For 6 crystals of space group R32 that contain oxygen, the table shows density, maximum atomic spin moment, band gap and mean nearest-neighbour distance. These are results of r2SCAN calculations run in VASP.

| crystal | density (g/cm³) | max. spin moment of an atom (μB) | band gap (eV) | mean nearest-neighbour distance (Å) |
|---|---|---|---|---|
| LaRu2BiO6 | 8.720 | 0.8 | 0.000 | 2.1045 |
| HfFe2PbO6 | 8.448 | 4.1 | 0.342 | 2.0164 |
| BaHfFe2O6 | 7.203 | 4.1 | 0.227 | 2.0245 |
| CuSnO3 | 6.765 | 0.7 | 0.000 | 2.0306 |
| LaFe3B4O12 | 4.383 | 4.2 | 1.517 | 1.5165 |
| SrTi2B2O7 | 2.768 | 0.9 | 0.400 | 1.5855 |

The lowest density is that of SrTi2B2O7, 2.768 g/cm³. The highest is that of LaRu2BiO6, 8.720 g/cm³. As a rule, though with exceptions, a crystal with a larger mean nearest-neighbour distance here also has a higher density. One exception: CuSnO3 has a larger mean nearest-neighbour distance than HfFe2PbO6, 2.0306 Å against 2.0164 Å, but a lower density, 6.765 g/cm³ against 8.448 g/cm³.